### Calculated minimum direct gap and effective electron mass of crystals that contain lithium

Below are the minimum direct gap and effective electron mass of 10 crystals that contain lithium. They were calculated, not measured. The method was revPBE, and the program was GPAW. The geometries come from a prior relaxation with PBEsol. The mean atomic mass was taken from the formula. The calculations do not affect it.

| crystal | mean atomic mass (u) | minimum direct gap (eV) | electron mass (mₑ) |
|---|---|---|---|
| Li2SO4 (Cmcm) | 16 | 6.832 | 0.67 |
| LiAsP3HO10 (C2) | 21 | 4.433 | 0.80 |
| Na6LiAuS4 (C2/m) | 39 | 3.005 | 0.45 |
| Na6LiCuS4 (C2/m) | 28 | 2.578 | 0.37 |
| Li3AgH8N4 (I-4) | 12 | 2.308 | 0.53 |
| Li2TeO4 (Cmcm) | 29 | 2.210 | 0.58 |
| LiHgPO4 (Pnma) | 43 | 1.857 | 0.44 |
| LiTl2BiCl6 (P4/mmm) | 84 | 1.598 | 0.20 |
| K2LiBiCl6 (P4/mmm) | 51 | 1.582 | 0.21 |
| Rb2LiBiCl6 (P4/mmm) | 60 | 1.578 | 0.22 |

In most pairs of crystals, the one with the higher mean atomic mass has the smaller minimum direct gap. An exception appears with LiAsP3HO10 and Li3AgH8N4. With 21 u, LiAsP3HO10 has the higher mean atomic mass, while Li3AgH8N4 has 12 u. The minimum direct gap of LiAsP3HO10, 4.433 eV, is larger than the 2.308 eV of Li3AgH8N4. The 3 crystals that contain sulfur have a mean minimum direct gap of 4.138 eV. The others have a mean of 2.224 eV.